Using VASP with LDA, the degree of spin polarisation near the Fermi level, maximum atomic spin moment and density of states near the Fermi level were calculated for 12 crystals of four elements, and the results are collected in the table below. Before these calculations, the crystal structures were relaxed with rVV10, which is another method. The mean atomic mass is included for comparison. It is found from the formula rather than from the calculations.

| crystal | degree of spin polarisation (%) | max. spin moment of an atom (μB) | mean atomic mass (u) | DOS within 0.2 eV of the Fermi level (states/eV per atom) |
|---|---|---|---|---|
| VFeSe2S2 (P-6m2) | 5.6 | 1.69 | 55 | 0.78 |
| ReSnSe2S2 (Cm) | 7.6 | 0.59 | 88 | 0.68 |
| TaFeSe2S2 (P-6m2) | 13.4 | 1.54 | 76 | 0.70 |
| NbFeSe2S2 (P-6m2) | 13.8 | 1.55 | 62 | 0.74 |
| TiVP2Te6 (C2) | 28.8 | 1.81 | 93 | 0.62 |
| VSnAs2Cl2 (P2/m) | 30.3 | 0.52 | 65 | 0.57 |
| FeSbSe2S2 (P-6m2) | 32.4 | 1.90 | 67 | 0.60 |
| Mn2SbPSe6 (R3) | 36.3 | 3.74 | 74 | 0.51 |
| TiHgSnTe4 (R3m) | 37.0 | 0.34 | 125 | 0.60 |
| TiGaS2Br2 (Pmm2) | 39.6 | 0.49 | 57 | 0.66 |
| TiCdSnTe4 (R3m) | 43.7 | 0.35 | 113 | 0.56 |
| VPtSe2S2 (C2/m) | 59.7 | 1.11 | 78 | 0.46 |

VFeSe2S2 has the highest density of states near the Fermi level in the table (0.78 states/eV per atom), while the lowest density of states near the Fermi level belongs to VPtSe2S2 (0.46 states/eV per atom). Crystals with a higher degree of spin polarisation near the Fermi level mostly have a lower density of states near the Fermi level, although this is a tendency and not a strict rule. TiGaS2Br2 and VSnAs2Cl2 go against this tendency. TiGaS2Br2 has the higher degree of spin polarisation near the Fermi level of the two (39.6 % against 30.3 %), but its density of states near the Fermi level (0.66 states/eV per atom) is higher than that of VSnAs2Cl2 (0.57 states/eV per atom).